## Calculated density of states near the Fermi level and maximum atomic spin moment across crystals that contain cobalt

We computed density of states near the Fermi level and maximum atomic spin moment with PBEsol in GPAW with local orbitals for 15 crystals that contain cobalt, and the table gives the results.

\begin{tabular}{lrrr}
\hline
crystal & structure & DOS within 0.2 eV of the Fermi level (states/eV per atom) & max. spin moment of an atom (μB) \\
\hline
CoPt & CsCl type & 1.7 & 1.9 \\
CoPd & CsCl type & 1.6 & 1.9 \\
YCo5 & P6/mmm & 1.6 & 1.5 \\
YCo2 & cubic Laves & 1.3 & 1.0 \\
VCo2Sn & Heusler & 1.2 & 1.0 \\
Co7Pt & Fm-3m & 1.2 & 1.8 \\
Mn2CdCo & F-43m & 1.0 & 3.2 \\
Co3Cu3Sb2 & P-4m2 & 1.0 & 1.0 \\
Fe5Co3 & Im-3m & 0.6 & 2.6 \\
NbFeCo3Cu3 & P-4m2 & 0.6 & 2.7 \\
CoSi2 & P4/mmm & 0.6 & 0.1 \\
CoRuBi2O6 & C2/m & 0.6 & 0.7 \\
MnFeCo2 & P4/mmm & 0.6 & 2.8 \\
Fe2CoGe & F-43m & 0.5 & 2.5 \\
CoCu2SnS4 & I-42m & 0.4 & 1.8 \\
\hline
\end{tabular}

The largest maximum atomic spin moment in the table belongs to Mn2CdCo (3.2 μB), the smallest to CoSi2 (0.1 μB). Sorting the table by maximum atomic spin moment does not bring the density of states near the Fermi level into any clear order. Among the crystals that contain iron, 4 in number, the mean maximum atomic spin moment is 2.6 μB. For the other crystals it is 1.4 μB.